For 6 crystals that contain oxygen, we compute the electronic permittivity, density, static permittivity and volume per atom with LDA, using VASP, and collect the results in the table below.

\begin{tabular}{lrrrrr}
\hline
crystal & structure & electronic relative permittivity & density (g/cm³) & static relative permittivity & volume per atom (Å³) \\
\hline
SiPbO3 & cubic perovskite & 5.9 & 9.44 & 54.46 & 9.968 \\
ZrO2 & fluorite & 5.8 & 6.42 & 36.11 & 10.622 \\
Mg3ZnO4 & P4/mmm & 3.6 & 4.60 & 11.78 & 9.127 \\
AlGaO3 & R32 & 3.7 & 5.39 & 11.87 & 8.921 \\
Sr2TiSnO6 & Fm-3m & 4.9 & 5.92 & 45.78 & 12.281 \\
LaYO3 & P-3m1 & 4.8 & 6.44 & 22.48 & 14.220 \\
\hline
\end{tabular}

Of all the crystals here, SiPbO3 shows the highest density, at 9.44 g/cm³, while Mg3ZnO4 shows the lowest density, at 4.60 g/cm³. The electronic permittivity and the density mostly rise together: a higher electronic permittivity usually comes with a higher density. The trend breaks for ZrO2 and LaYO3. Although the electronic permittivity of ZrO2 is higher (5.8, compared with 4.8 for LaYO3), the density of ZrO2 is lower (6.42 g/cm³, compared with 6.44 g/cm³).